# Table of crystals of three elements with volume per atom, density of states near the Fermi level, density and Fermi velocity

The table lists volume per atom, density of states near the Fermi level, density and Fermi velocity for 13 crystals of three elements. I calculated all values with PBE in VASP.

```
crystal  structure  volume per atom (Å³)  DOS within 0.2 eV of the Fermi level (states/eV per atom)  density (g/cm³)  mean Fermi velocity (×10⁵ m/s)
TaWC2        P-3m1                11.159                                                        0.5            14.46                             4.4
Cd2TeSe     P4/mmm                26.291                                                        0.3             6.81                             4.3
CoNiRu2       Pmmm                12.328                                                        1.3            10.77                             3.4
Sc2GaPt    Heusler                18.569                                                        0.6             7.93                             4.7
TiTaW2        P4mm                16.719                                                        1.2            14.81                             4.1
LuInAg2    Heusler                20.863                                                        0.4            10.06                             7.7
ZrHf2Al       Pmm2                21.048                                                        0.9             9.37                             2.6
NiSnAs2        R3m                23.500                                                        0.6             5.78                             5.1
La2GaCu     P4/mmm                25.749                                                        0.9             6.63                             3.1
ScHfCo2    Heusler                15.528                                                        0.5             9.12                             4.8
CoAg2Ru    Heusler                15.439                                                        1.1            10.10                             2.8
Fe2NiPt       C2/m                12.755                                                        0.9            11.89                             3.1
LiHgO       P4/mmm                13.915                                                        0.2             8.89                             8.7
```

Crystals with a higher density mostly have a smaller volume per atom. Compare TiTaW2 and CoNiRu2. The density of TiTaW2 is higher (14.81 g/cm³ against 10.77 g/cm³), but its volume per atom, 16.719 Å³, is larger than that of CoNiRu2, 12.328 Å³. For TiTaW2 the atoms average 149.12 u, for CoNiRu2 only 79.94 u. This outweighs the larger volume per atom of TiTaW2, so TiTaW2 ends up denser, as density is mean atomic mass over volume per atom. The tendency fails likewise for LuInAg2 and LiHgO. Of the two, LuInAg2 has the higher density (10.06 g/cm³ versus 8.89 g/cm³), but its volume per atom is larger, at 20.863 Å³ versus 13.915 Å³. Why is LuInAg2 denser than LiHgO despite more room per atom? Density is mean atomic mass divided by volume per atom, and the mean atomic mass of LuInAg2 is higher: 126.38 u against 74.51 u. Crystals that contain cobalt (3 of them) show a mean volume per atom of 14.432 Å³. The others show 19.057 Å³. Cd2TeSe has the largest volume per atom in the table, 26.291 Å³. TaWC2 has the smallest, 11.159 Å³.

Measured volumes are usually a little smaller than those from PBE, so the densities here are likely slightly low.